## Calculated outward shift of the neighbours, maximum shift of a host atom and defect formation energy of point defects in crystals that contain boron

Using LDA as implemented in VASP, we obtain the outward shift of the neighbours, maximum shift of a host atom and defect formation energy of 13 point defects in crystals that contain boron, shown in the table.

| crystal | crystal structure | defect | mean outward shift of neighbours (Å) | max. shift of a host atom (Å) | defect formation energy (eV) |
|---|---|---|---|---|---|
| GaB2AsN2 | Cm | B vacancy (2-fold site), cell of 35 atoms | 0.4 | 0.46 | 0.74 |
| AlGaB2N4 | P3m1 | N vacancy (next to 4 B), cell of 31 atoms | 0.2 | 0.27 | 6.25 |
| AlBAs2 | R3m | As-on-Al antisite, cell of 28 atoms | 0.1 | 0.23 | 2.06 |
| Mo2BC | R-3m | B vacancy, cell of 27 atoms | 0.1 | 0.11 | −0.05 |
| NbReB4 | P-6m2 | B vacancy (site 1 of 6), cell of 47 atoms | 0.1 | 0.10 | 2.33 |
| AlB3As2P2 | R3m | Al-on-As antisite (3-fold site), cell of 32 atoms | 0.1 | 0.07 | 2.20 |
| LuNi2B2C | I4/mmm | C vacancy, cell of 29 atoms | 0.0 | 0.07 | 0.91 |
| VBC | P-6m2 | C vacancy, cell of 35 atoms | 0.0 | 0.18 | −0.53 |
| LaB4C2 | P4/mmm | La vacancy, cell of 27 atoms | 0.0 | 0.03 | 1.82 |
| AlRe2B2 | Cmmm | B vacancy, cell of 24 atoms | −0.1 | 0.10 | −0.77 |
| BP | wurtzite | B-on-P antisite, cell of 36 atoms | −0.1 | 0.14 | 2.33 |
| B2PN | R3m | P vacancy, cell of 27 atoms | −0.2 | 0.40 | 2.42 |
| InBP2 | R3m | In vacancy, cell of 27 atoms | −0.4 | 0.59 | −0.26 |

We find no clear connection between the defect formation energy and the outward shift of the neighbours of these crystals. Averaged over the 3 crystals that contain nitrogen, the defect formation energy is 3.14 eV, compared with 1.00 eV for the rest.

Each defect is neutral, and its energy refers to exchange of atoms with the pure elements.